**Comparison of crystals that contain arsenic by volume per atom and Young's modulus**

This entry collects 9 crystals that contain arsenic. For each one, the volume per atom and Young's modulus were calculated with PET-OMAD-S, and the runs were done in UPET.

\begin{tabular}{lrrr}
\hline
crystal & structure & volume per atom (Å³) & Young's modulus (GPa) \\
\hline
GaIn2SbAs2 & P3m1 & 28.422 & 60.7 \\
AlIn2SbAs2 & Imm2 & 28.390 & 66.3 \\
AlIn5As3P3 & Pm & 25.862 & 75.0 \\
Al7SbAs6 & I-4m2 & 23.714 & 87.7 \\
Ga6SbAsP4 & C222 & 21.767 & 101.5 \\
SiAs2 & Pa-3 & 18.265 & 131.6 \\
Al2AsP & P4/mmm & 17.003 & 93.5 \\
Mg2AsH & P4/mmm & 16.028 & 86.9 \\
Nb4AsP3 & Cm & 15.986 & 226.9 \\
\hline
\end{tabular}

The largest volume per atom in the table belongs to GaIn2SbAs2, at 28.422 Å³. At the other end, Nb4AsP3 has the smallest volume per atom, at 15.986 Å³. As a rough rule in this set, the higher the Young's modulus, the smaller the volume per atom, with some pairs breaking the pattern. A case that breaks the pattern is Ga6SbAsP4. Its Young's modulus of 101.5 GPa is higher than the 86.9 GPa of Mg2AsH, and yet its volume per atom, at 21.767 Å³, is larger than the 16.028 Å³ of Mg2AsH. Among these crystals, 3 contain indium. Their mean volume per atom is 27.558 Å³, while the rest have a mean volume per atom of 18.794 Å³. Whether a crystal in this list can be made is a separate question that such calculations do not answer, and some exist only on paper.